Here are 7 crystals of space group P6_3/m with their minimum direct gaps, calculated with HSE06@PBE using GPAW. For the geometries, I used structures relaxed with PBEsol. Keep in mind that the mean atomic mass comes from the formula, not from the calculations.

| crystal | minimum direct gap (eV) | mean atomic mass (u) |
|---|---|---|
| LaBr3 | 5.5 | 94.66 |
| LaCl3 | 6.7 | 61.31 |
| BaGaBCl2O3 | 5.9 | 42.09 |
| Ga3NO3 | 1.4 | 38.74 |
| BaGaBH2O3 | 5.4 | 33.48 |
| SiP2O7 | 8.1 | 20.20 |
| Si3N4 | 6.0 | 20.04 |

For these crystals, the mean atomic mass does not follow the minimum direct gap in any obvious way. The largest minimum direct gap belongs to SiP2O7 (8.1 eV), while Ga3NO3 has the smallest (1.4 eV).